A survey of effective hole mass and band gap in crystals that contain tellurium

The table below lists the effective hole mass and band gap of 6 crystals that contain tellurium, all calculated with rSCAN in GPAW. All structures were first relaxed with rev-vdW-DF2 and then used as they were.

| crystal | structure | hole mass (mₑ) | band gap (eV) |
|---|---|---|---|
| Ge4TeSe2S | Pm | 0.451 | 0.73 |
| Sc2Ge2Te5 | P-3m1 | 0.442 | 0.72 |
| MoTeSe | P-6m2 | 1.004 | 0.56 |
| Ge2BiSbTe5 | P3m1 | 0.054 | 0.40 |
| Ge4Te2SeS | Pm | 0.203 | 0.41 |
| Ge4TeSeS2 | Pm | 0.517 | 0.74 |

The band gap spans a range from 0.40 eV for Ge2BiSbTe5 to 0.74 eV for Ge4TeSeS2. On the whole, the effective hole mass is larger in crystals whose band gap is larger, although not in every case. One exception is Ge4TeSe2S: its band gap of 0.73 eV is larger than that of MoTeSe (0.56 eV), but its effective hole mass, 0.451 mₑ, is smaller than the 1.004 mₑ of MoTeSe.